Calculations with PBE in SIESTA 5.4.2 gave the density of states near the Fermi level and net spin moment per atom shown below for 8 films with (100) faces. Structural relaxation was done separately, with PBEsol, prior to these calculations.

```
crystal	crystal structure	film	DOS within 0.2 eV of the Fermi level (states/eV per atom)	net moment per atom (μB)
FeMoSi2(100)	P2_1	13.9 Å	0.79	0.256
NbVO4(100)	I-4m2	3.9 Å	0.43	0.299
CaMnBi2(100)	P4/nmm	6.8 Å	0.68	0.620
YMnSi(100)	P4/nmm	9.7 Å	0.81	0.665
CrO2(100)	P4_2/mnm	6.6 Å	0.40	0.667
CoNiCu(100)	I4mm	6.2 Å	1.09	0.795
Co3Pd(100)	Imm2	5.1 Å	1.22	1.466
MnFeCo(100)	Fmm2	6.8 Å	1.27	2.172
```

The extremes of net spin moment per atom are 2.172 μB for MnFeCo(100) and 0.256 μB for FeMoSi2(100). Sorting by net spin moment per atom shows a tendency: a larger net spin moment per atom is usually paired with a higher density of states near the Fermi level. Compare CrO2(100) and FeMoSi2(100). The net spin moment per atom is 0.667 μB for CrO2(100) and 0.256 μB for FeMoSi2(100), and the density of states near the Fermi level is 0.40 states/eV per atom for CrO2(100) and 0.79 states/eV per atom for FeMoSi2(100). The crystal with the larger net spin moment per atom thus has the lower density of states near the Fermi level, against the tendency. Averaged over the 3 crystals that contain cobalt, the net spin moment per atom is 1.478 μB. Over the remaining crystals it is 0.501 μB.